### Crystals of space group P4_2/nmc: formation energy and volume per atom

I calculated the formation energy and volume per atom for 9 crystals of space group P4_2/nmc with MACE-MPA-0, using MACE 0.3.16, and put the results in the table below.

| crystal | formation energy (eV/atom) | volume per atom (Å³) |
|---|---|---|
| Hg3P2 | 0.2323 | 25.6 |
| Cd3P2 | -0.0686 | 24.6 |
| ZrSe2 | -1.0602 | 24.3 |
| ZrS2 | -1.3065 | 21.0 |
| NaClO4 | -0.7034 | 14.8 |
| NaAlH4 | -0.1388 | 13.0 |
| SnO2 | -1.6732 | 11.8 |
| ZrO2 | -3.4868 | 11.8 |
| HfO2 | -3.6869 | 11.3 |

At the top end for formation energy is Hg3P2 with 0.2323 eV/atom. At the bottom is HfO2 with -3.6869 eV/atom. Broadly, the crystals with a larger volume per atom are the ones with a higher formation energy, though there are exceptions.

A case that breaks the pattern is ZrSe2. Its volume per atom is larger than that of NaAlH4 (24.3 Å³ vs. 13.0 Å³), and still its formation energy is lower, -1.0602 eV/atom against -0.1388 eV/atom for NaAlH4. Going down the group in ZrO2 -3.4868 eV/atom, ZrS2 -1.3065 eV/atom, ZrSe2 -1.0602 eV/atom, the formation energy rises with each step.